The following table contains calculated values of the Young's modulus and elastic constant C44 for 9 elemental crystals. The calculations were carried out in the unnamed plane-wave code with PBE.

```
crystal  structure  Young's modulus (GPa)  C44 (GPa)
Ba             bcc                  14.23       10.4
Sn         diamond                  51.74       26.0
As            R-3m                  65.69       30.7
Ge         diamond                 104.27       51.9
Ti             hcp                 120.36       43.3
Si         diamond                 151.47       74.1
Ta             bcc                 182.97       77.6
Cr             bcc                 329.23      102.2
Fe             hcp                 464.43      173.8
```

Crystals with a higher elastic constant C44 mostly have a higher Young's modulus as well. Ge and Ti run against this tendency. Although Ge has the higher elastic constant C44 (51.9 GPa, compared with 43.3 GPa for Ti), its Young's modulus of 104.27 GPa is lower than the 120.36 GPa of Ti. In this set, the Young's modulus is highest for Fe and lowest for Ba, with values of 464.43 GPa and 14.23 GPa.